## Crystals that contain gold: longitudinal speed of sound and mean nearest-neighbour distance

Consider 9 crystals that contain gold. For each of them, longitudinal speed of sound and mean nearest-neighbour distance were calculated with PBE, using Quantum ESPRESSO, and the results are collected in the table.

```
crystal	longitudinal speed of sound (km/s)	mean nearest-neighbour distance (Å)
In2Au (antifluorite)	2.9	2.895
MgAu (CsCl type)	3.4	2.860
MnAu (CsCl type)	3.6	2.786
AuPt (WC type)	3.6	2.818
YAuSn (half-Heusler)	3.9	2.919
ScAuGe (half-Heusler)	4.2	2.722
Al2Au (antifluorite)	4.5	2.624
Ni3Au (Cu3Au type)	4.7	2.615
Be5Au (F-43m)	6.5	2.279
```

- Mean nearest-neighbour distance and longitudinal speed of sound tend to move in opposite directions here, a larger mean nearest-neighbour distance mostly coming with a lower longitudinal speed of sound.
- YAuSn runs against this trend. Its mean nearest-neighbour distance is larger than that of MgAu (2.919 Å against 2.860 Å), yet its longitudinal speed of sound is higher (3.9 km/s against 3.4 km/s).
- The longitudinal speed of sound ranges from 2.9 km/s for In2Au up to 6.5 km/s for Be5Au.